The following table contains Debye temperature, elastic constant C13, mean nearest-neighbour distance and formation energy for 15 crystals of three elements. The values were calculated with Quantum ESPRESSO at the PBE level.

<table>
<tr><th>crystal</th><th>structure</th><th>elastic Debye temperature (K)</th><th>C13 (GPa)</th><th>mean nearest-neighbour distance (Å)</th><th>formation energy (eV/atom)</th></tr>
<tr><td>Ga2InN3</td><td>P6_3mc</td><td>498</td><td>82</td><td>1.99</td><td>-0.2140</td></tr>
<tr><td>Sc2CdS4</td><td>I-4</td><td>199</td><td>20</td><td>2.47</td><td>-1.3549</td></tr>
<tr><td>Ge2PbS3</td><td>P-3m1</td><td>316</td><td>41</td><td>2.78</td><td>-0.3038</td></tr>
<tr><td>Na4BrCl3</td><td>I4/mmm</td><td>270</td><td>11</td><td>2.86</td><td>-1.7890</td></tr>
<tr><td>YScN2</td><td>P4/mmm</td><td>711</td><td>90</td><td>2.36</td><td>-1.7396</td></tr>
<tr><td>Sc2InN3</td><td>I4/mmm</td><td>668</td><td>117</td><td>2.23</td><td>-1.1427</td></tr>
<tr><td>Cd2TeSe</td><td>P-4m2</td><td>167</td><td>34</td><td>2.75</td><td>-0.5216</td></tr>
<tr><td>ScGaO3</td><td>R32</td><td>596</td><td>118</td><td>2.01</td><td>-2.5996</td></tr>
<tr><td>AlGa2Sb3</td><td>P3m1</td><td>254</td><td>21</td><td>2.69</td><td>-0.1657</td></tr>
<tr><td>Al2BiAs</td><td>P-4m2</td><td>252</td><td>33</td><td>2.59</td><td>-0.1491</td></tr>
<tr><td>Ga2MoO6</td><td>P4_2/mnm</td><td>596</td><td>129</td><td>1.94</td><td>-1.7640</td></tr>
<tr><td>BePdF6</td><td>R-3</td><td>456</td><td>44</td><td>1.79</td><td>-1.8429</td></tr>
<tr><td>BaMg2Sb2</td><td>P-3m1</td><td>243</td><td>20</td><td>3.04</td><td>-0.7836</td></tr>
<tr><td>TaRuC2</td><td>P4/mmm</td><td>475</td><td>146</td><td>2.20</td><td>0.1305</td></tr>
<tr><td>AlGaO3</td><td>R32</td><td>738</td><td>113</td><td>1.91</td><td>-2.3700</td></tr>
</table>

Crystals with a higher Debye temperature tend to have a higher elastic constant C13 as well. This tendency is not followed by Na4BrCl3 and Cd2TeSe. Although Na4BrCl3 has the higher Debye temperature (270 K against 167 K), its elastic constant C13 is lower (11 GPa against 34 GPa). A further exception is given by YScN2 and TaRuC2. The Debye temperature of YScN2 (711 K) is higher than that of TaRuC2 (475 K), yet the elastic constant C13 of YScN2 (90 GPa) is lower than that of TaRuC2 (146 GPa). The highest Debye temperature in the table is found for AlGaO3 (738 K), the lowest for Cd2TeSe (167 K).